### Calculated outward shift of the neighbours, maximum shift of a host atom and defect formation energy of point defects in crystals that contain copper

For 15 point defects in crystals that contain copper, the outward shift of the neighbours, maximum shift of a host atom and defect formation energy were calculated with PET-OMat-S using UPET, and the results are collected in the following table.

| crystal | crystal structure | defect | mean outward shift of neighbours (Å) | max. shift of a host atom (Å) | defect formation energy (eV) |
|---|---|---|---|---|---|
| CuAgBr2 | P-4m2 | Ag-on-Cu antisite, cell of 32 atoms | 0.225 | 0.23 | -0.22 |
| Al2CuO4 | Imma | Cu vacancy, cell of 27 atoms | 0.094 | 0.16 | 1.14 |
| TiCu | WC type | Ti-on-Cu antisite, cell of 36 atoms | 0.073 | 0.13 | -0.44 |
| Cr4AlCuS8 | F-43m | Cr vacancy, cell of 27 atoms | 0.059 | 0.17 | 3.21 |
| InCu7O4 | P2/m | Cu vacancy (site 4 of 4), cell of 23 atoms | 0.059 | 0.30 | -0.13 |
| NiCuSb2 | P-3m1 | Cu-on-Ni antisite, cell of 36 atoms | 0.043 | 0.07 | 0.83 |
| ZrHfCu2Si4 | P4mm | Si-on-Cu antisite, cell of 32 atoms | 0.020 | 0.10 | 0.49 |
| Al2CuAg2 | Immm | Cu vacancy, cell of 34 atoms | -0.002 | 0.07 | 0.51 |
| CuAgRu | I4mm | Cu-on-Ru antisite, cell of 27 atoms | -0.004 | 0.15 | -1.11 |
| MgCu4Sn | F-43m | Mg vacancy, cell of 23 atoms | -0.024 | 0.16 | 1.50 |
| AlCuTe2 | R-3m | Cu-on-Al antisite, cell of 28 atoms | -0.028 | 0.09 | 0.71 |
| MgCu | P4mm | Cu vacancy (14-fold site), cell of 23 atoms | -0.035 | 0.11 | 0.78 |
| Cu2ZnSnS4 | I-4 | Cu vacancy (site 2 of 2), cell of 31 atoms | -0.044 | 0.09 | 0.64 |
| Cu2O | Pn-3m | Cu vacancy, cell of 23 atoms | -0.161 | 0.16 | 0.35 |
| GaIn2Cu3Se6 | P-4m2 | In vacancy, cell of 23 atoms | -0.175 | 0.23 | 2.57 |

Of the crystals listed, 3 contain oxygen. Their mean maximum shift of a host atom is 0.21 Å, while the mean for all others is 0.13 Å. In this table, the outward shift of the neighbours and the maximum shift of a host atom show no clear relation to each other.

The defects are neutral, and their energies refer to atoms exchanged with the pure elements.